Table of maximum zone-centre phonon frequency without LO shift and volume per atom for crystals that contain silicon

This table covers maximum zone-centre phonon frequency without LO shift and volume per atom for 10 crystals that contain silicon. The numbers come from calculations. They were run in UPET with PET-MAD-S 1.6+D3(BJ). The atomic mass values are not results of the calculations. They follow from the composition in the formula.

```
crystal	structure	mean atomic mass (u)	max. phonon at Γ, no LO shift (cm⁻¹)	volume per atom (Å³)
Si3Ge3N8	R3	30	927	10.28
SiGe2Sn	P3m1	73	390	24.85
Si2GeC	I-42d	35	680	14.69
Ru4SiGe3	R3	81	396	13.85
CdAg2SiTe4	I-42m	108	345	31.01
ZrSiC2	R3m	36	787	13.26
ZnSiN2	R3m	30	1024	10.32
SiPbN2	R3m	66	947	15.02
CaSiAs2	I-42d	55	423	23.55
ZnSiO3	C2/m	28	937	9.32
```

The top value of the maximum zone-centre phonon frequency without LO shift belongs to ZnSiN2: 1024 cm⁻¹. The bottom value belongs to CdAg2SiTe4: 345 cm⁻¹. Compare the maximum zone-centre phonon frequency without LO shift with the mean atomic mass. Crystals with a higher maximum zone-centre phonon frequency without LO shift mostly have a lower mean atomic mass. This is a tendency, not a rule. Not every pair fits. SiPbN2 has the higher maximum zone-centre phonon frequency without LO shift, 947 cm⁻¹ compared with 680 cm⁻¹ for Si2GeC. Its mean atomic mass, 66 u, is higher than the 35 u of Si2GeC. 3 of the crystals contain nitrogen. Their mean maximum zone-centre phonon frequency without LO shift is 966 cm⁻¹. For the others it is 565 cm⁻¹. A similar maximum zone-centre phonon frequency without LO shift does not mean a similar mean atomic mass. SiPbN2 has 947 cm⁻¹ and ZnSiO3 has 937 cm⁻¹. Yet their mean atomic mass values are 66 u and 28 u.